# Computed density and volume per atom for a set of crystals that contain nitrogen

For 10 crystals that contain nitrogen I computed the density and volume per atom with RPBE in VASP. The table gives the results. I list the mean atomic mass for reference. It comes from the formula, not from the calculations.

| crystal | structure | density (g/cm³) | mean atomic mass (u) | volume per atom (Å³) |
|---|---|---|---|---|
| Li2RuN2 | P-3m1 | 5.2 | 28.59 | 9.2 |
| MgSn2N2 | P-4m2 | 4.2 | 57.95 | 22.6 |
| TaN | P6/mmm | 13.6 | 97.48 | 11.9 |
| HfN | rock salt | 13.5 | 96.25 | 11.9 |
| Ta2N | P1 | 15.1 | 125.30 | 13.8 |
| Ta2N | C2/m | 15.1 | 125.30 | 13.8 |
| GaN | wurtzite | 5.8 | 41.87 | 12.0 |
| MnFe2N2 | P-3m1 | 6.9 | 38.93 | 9.4 |
| Ti3AlN | Pm-3m | 4.3 | 36.92 | 14.4 |
| BN | wurtzite | 3.4 | 12.41 | 6.1 |

The density and the mean atomic mass tend to go together: a higher density mostly comes with a higher mean atomic mass. Compared with MgSn2N2, Li2RuN2 has a higher density (5.2 g/cm³ against 4.2 g/cm³) and still a mean atomic mass that is lower (28.59 u against 57.95 u). More room per atom explains why MgSn2N2 is less dense than Li2RuN2. Its volume per atom of 22.6 Å³, against 9.2 Å³, more than makes up for its heavier atoms. For the 3 crystals that contain tantalum, the density averages 14.6 g/cm³, while the others average 6.2 g/cm³.